For 6 crystals of space group P-3m1, we calculated the volume per atom, minimum optical phonon frequency, density of states near the Fermi level and elastic constant C13 with LDA, using Quantum ESPRESSO, and collect the results in the following table.

| crystal | volume per atom (Å³) | min. optical phonon at Γ (cm⁻¹) | DOS within 0.2 eV of the Fermi level (states/eV per atom) | C13 (GPa) |
|---|---|---|---|---|
| Hf2TaC3 | 11.540 | 109.84 | 0.23 | 167.32 |
| Hf2TiC3 | 11.250 | 128.95 | 0.15 | 151.30 |
| Cd3Pd2 | 18.346 | 90.21 | 0.37 | 81.91 |
| AlIn2As3 | 20.585 | 59.25 | 0.48 | 68.25 |
| CrWMo2N4 | 9.252 | 109.11 | 0.47 | 236.91 |
| SrIn2H2 | 17.906 | 89.14 | 0.05 | 20.76 |

Looking down the table, one sees that the elastic constant C13 mostly runs opposite to the volume per atom: crystals with a larger volume per atom usually have a lower elastic constant C13. Hf2TaC3 is an exception to this trend: its volume per atom is larger than that of Hf2TiC3 (11.540 Å³ against 11.250 Å³), yet its elastic constant C13 is higher (167.32 GPa against 151.30 GPa). The elastic constant C13 is highest for CrWMo2N4 (236.91 GPa) and lowest for SrIn2H2 (20.76 GPa).

It is common for LDA to underestimate volumes slightly, so that densities come out slightly high.